Calculated work function and density of states near the Fermi level of films with (11-20) faces

The table lists 10 films with (11-20) faces with their work function and density of states near the Fermi level. All values come from SCAN calculations run in GPAW. Before these calculations, the crystal structures had been relaxed. The method for that was PBEsol.

| crystal | crystal structure | film | work function (eV) | DOS within 0.2 eV of the Fermi level (states/eV per atom) |
|---|---|---|---|---|
| Ti2SiGe(11-20) | P-6m2 | 7.0 Å | 3.5 | 1.0 |
| CaYAl4Si4(11-20) | – | 8 Å, Y at the surface | 4.0 | 0.5 |
| V2AlC(11-20) | P6_3/mmc | 4.3 Å | 4.2 | 0.5 |
| TiWC2(11-20) | – | 8 Å, Ti at the surface | 4.1 | 0.5 |
| Hf2Ti3W5C10(11-20) | – | 8 Å, Hf at the surface | 4.1 | 0.4 |
| GaInTe2(11-20) | R-3m | 8.4 Å | 4.7 | 0.4 |
| Al3W2B10(11-20) | – | 8 Å, W at the surface | 5.2 | 0.2 |
| Mg2Al3B10(11-20) | – | 8 Å, Mg at the surface | 4.3 | 0.2 |
| AlB2(11-20) | – | 8 Å, Al at the surface | 4.9 | 0.2 |
| Si2GeC(11-20) | P3m1 | 10.3 Å | 4.5 | 0.2 |

Al3W2B10(11-20) has the largest work function here, 5.2 eV. Ti2SiGe(11-20) has the smallest, 3.5 eV. Now compare the density of states near the Fermi level with the work function. Crystals whose density of states near the Fermi level is higher mostly have a smaller work function. This is a tendency, not a strict rule. GaInTe2(11-20) and Mg2Al3B10(11-20) break the pattern. The density of states near the Fermi level of GaInTe2(11-20) is higher: 0.4 states/eV per atom against 0.2 states/eV per atom. But its work function is larger: 4.7 eV against 4.3 eV.